Listed are 11 crystals of two elements with their band gaps, as calculated by PBE0 in VASP 6.6.1. The crystal structures had been relaxed beforehand with PBE. The mean atomic mass follows directly from the formula of each crystal and is not a calculated result.

```
crystal    structure  mean atomic mass (u)  band gap (eV)
CaF2        fluorite                    26           9.95
MgF2            Pa-3                    21           9.77
HfO2        P4_2/nmc                    70           7.05
TiO2            Pbca                    27           4.62
Ge3N4          Fd-3m                    39           3.91
GaP      zinc blende                    50           3.05
ZnSe          P6_3mc                    72           2.98
ScN         P6_3/mmc                    29           2.23
WO3           P4/nmm                    58           2.22
WO3        ReO3 type                    58           2.16
CdTe     zinc blende                   120           1.97
```

The largest band gap in the table is found for CaF2 (9.95 eV), the smallest for CdTe (1.97 eV). Crystals with a higher mean atomic mass tend to have a smaller band gap, though not without exceptions. One departure from this is found for HfO2 compared with ScN. The mean atomic mass is higher for HfO2 (70 u against 29 u), but the band gap is larger (7.05 eV against 2.23 eV). Another exception is given by ZnSe and WO3 (ReO3 type). Although ZnSe has a higher mean atomic mass than WO3 (ReO3 type), 72 u versus 58 u, a band gap of 2.98 eV is computed for it, which is larger than the 2.16 eV of WO3 (ReO3 type).